Calculated values of the mean nearest-neighbour distance and formation energy are reported here for 13 crystals of four elements. All calculations were carried out in Quantum ESPRESSO at the PBEsol level.

| crystal | structure | mean nearest-neighbour distance (Å) | formation energy (eV/atom) |
|---|---|---|---|
| Ta3SbO8F4 | Fmmm | 1.9382 | −2.5508 |
| HfTiSn2O6 | Amm2 | 1.9662 | −2.4605 |
| MgZn4CdO6 | R3 | 1.9829 | −1.5838 |
| Sr2TaGaO6 | P4/mcc | 2.0979 | −2.8438 |
| Sr2HfTiO6 | P4/mmm | 2.1332 | −3.3358 |
| ZrSi2Ge2C | Imm2 | 2.1810 | 0.1043 |
| Al4GaAs3N2 | I-4m2 | 2.2148 | −0.4143 |
| TiVWC | P6_3mc | 2.2665 | −0.1638 |
| Zn4TeSeS2 | P3m1 | 2.3827 | −0.6200 |
| TiTaAl3Co3 | Pmm2 | 2.5610 | −0.2034 |
| Mg4Te2SeS | Pm | 2.5674 | −1.0324 |
| La2NbCrGe6 | P-3m1 | 2.6253 | −0.5812 |
| CdNiHg2Pb2 | R-3m | 2.6942 | 0.1129 |

Crystals with a higher formation energy tend to have a larger mean nearest-neighbour distance as well. Against the trend, a higher formation energy is found for ZrSi2Ge2C than for Mg4Te2SeS (0.1043 eV/atom and −1.0324 eV/atom), whereas the mean nearest-neighbour distance of ZrSi2Ge2C is smaller: 2.1810 Å, compared with 2.5674 Å.

Some of these crystals exist only on paper, and calculations of this kind do not show whether all of them can be made.